The table lists the defect formation energy and maximum shift of a host atom of 18 lithium interstitials, calculated with SevenNet-l3i5+D3(BJ) in SevenNet.

```
crystal      crystal structure                                                                      defect  defect formation energy (eV)  max. shift of a host atom (Å)
Cs2LiGaF6                P-3m1                                           Li interstitial, cell of 31 atoms                          −0.8                          0.553
Ba4Ti2PtO10               Cmce                                           Li interstitial, cell of 35 atoms                          −0.9                          0.496
BaZrO3        cubic perovskite                                           Li interstitial, cell of 41 atoms                           0.6                          0.335
ZrTi3O8                     P1                                           Li interstitial, cell of 25 atoms                          −0.6                          0.266
LiPF6                      R-3   Li interstitial, +3% biaxial strain in the (0001) plane, cell of 33 atoms                          −2.5                          0.254
Se                      P3_221                                           Li interstitial, cell of 28 atoms                          −1.4                          0.252
TiO2                  P4_2/mnm                                           Li interstitial, cell of 25 atoms                          −1.4                          0.218
ZrO2                    P2_1/c                                           Li interstitial, cell of 25 atoms                           0.2                          0.207
SiGeSnN4                    Cc                                           Li interstitial, cell of 29 atoms                           0.2                          0.196
SnS2                 CdI2 type                                           Li interstitial, cell of 28 atoms                          −2.1                          0.189
ZrSnSe4                  P-3m1                                           Li interstitial, cell of 25 atoms                          −2.1                          0.171
Al2Ga5InN8               I-4m2                                           Li interstitial, cell of 33 atoms                           0.9                          0.135
Zn5CdS6                   P3m1                                           Li interstitial, cell of 37 atoms                          −0.6                          0.127
W3MoS8                    Pmm2                                           Li interstitial, cell of 25 atoms                          −1.6                          0.121
InAs                  wurtzite                                           Li interstitial, cell of 37 atoms                          −0.6                          0.111
SiC                      I-4m2    Li interstitial, +1% biaxial strain in the (001) plane, cell of 33 atoms                           1.0                          0.105
Si3N4                   P6_3/m                                           Li interstitial, cell of 43 atoms                          −1.2                          0.066
AlCl3                     C2/m  Li interstitial, +2.4% biaxial strain in the (001) plane, cell of 33 atoms                          −2.1                          0.065
```

The defect formation energy ranges from −2.5 eV for the Li interstitial in LiPF6 to 1.0 eV for the Li interstitial in SiC. Knowing the maximum shift of a host atom says little here about the defect formation energy. The 3 crystals that contain silicon have a mean defect formation energy of 0.0 eV, the others one of −1.0 eV.

The defects are neutral, and their energies refer to atoms exchanged with the pure elements.